## The electronic permittivity and mean nearest-neighbour distance of crystals that contain scandium

Listed below are 9 crystals that contain scandium together with their electronic permittivity and mean nearest-neighbour distance, as calculated in the unnamed code at the r2SCAN level.

```
crystal           electronic relative permittivity  mean nearest-neighbour distance (Å)
Sc2Ge2O7 (C2/m)                               3.58                               1.8042
ScAl2InN4 (P3m1)                              5.34                               1.9587
Y2ScCuAg2O6 (C2)                              4.87                               2.0318
Sc3GaIn2N6 (R3)                               6.28                               2.0471
Y2ScGaN4 (Pm)                                 6.31                               2.0679
ScInN2 (R3m)                                  6.43                               2.1125
Sc2AlN3 (P-3m1)                               8.04                               2.1616
Sc4AlGaN6 (C2/m)                              8.22                               2.1651
Sc2InN3 (Immm)                                8.39                               2.2379
```

There is a tendency, rather than a strict rule, for a larger mean nearest-neighbour distance to accompany a higher electronic permittivity. Compare Y2ScCuAg2O6 with ScAl2InN4. The mean nearest-neighbour distance is 2.0318 Å for Y2ScCuAg2O6 and 1.9587 Å for ScAl2InN4, so Y2ScCuAg2O6 has the larger mean nearest-neighbour distance, but its electronic permittivity is lower: 4.87 against 5.34. The highest electronic permittivity in the table belongs to Sc2InN3, at 8.39, and the lowest to Sc2Ge2O7, at 3.58.